## Computed volumes per atom for crystals of space group R-3m

What follows are the calculated volumes per atom of 15 crystals of space group R-3m. The method was SCAN, and the program was VASP 6.6.1. Unlike the other columns, the mean atomic mass is not a calculated value. It is read off the formula.

```
crystal     mean atomic mass (u)  volume per atom (Å³)
ScAlN2                        25                 9.807
Zr2Hf2TiN5                    66                11.290
PbSnS2                        98                25.379
RbBiS2                        90                28.718
Ni3Pb2S2                      94                17.564
Zr2Mo3N5                      54                10.799
GdIr3                        183                17.010
MgHfN2                        58                11.020
ScGaN2                        36                10.374
Ag5Ge2                        98                18.000
Zr3Mo2N5                      54                11.192
ScInN2                        47                11.979
Sb                           122                30.074
ReW4                         184                15.255
CaCN2                         20                14.362
```

The volume per atom spans a range from 9.807 Å³ for ScAlN2 to 30.074 Å³ for Sb. Look down the table, and a pattern appears. A larger volume per atom generally goes with a higher mean atomic mass. The tendency does not hold for RbBiS2 and ReW4. Of the two, RbBiS2 has the larger volume per atom, at 28.718 Å³ compared with 15.255 Å³. But its mean atomic mass of 90 u is lower than the 184 u of ReW4. A similar case involves CaCN2 and Zr2Mo3N5. Here CaCN2 has the larger volume per atom of the two, 14.362 Å³ compared with 10.799 Å³. But its mean atomic mass, 20 u, is lower than the 54 u found for Zr2Mo3N5. The series ScAlN2 9.807 Å³, ScGaN2 10.374 Å³, ScInN2 11.979 Å³ swaps one element for the next one down its group. Each swap raises the volume per atom. Split the table in two. The 8 crystals that contain nitrogen average 11.353 Å³ in volume per atom, and the remaining ones average 21.714 Å³.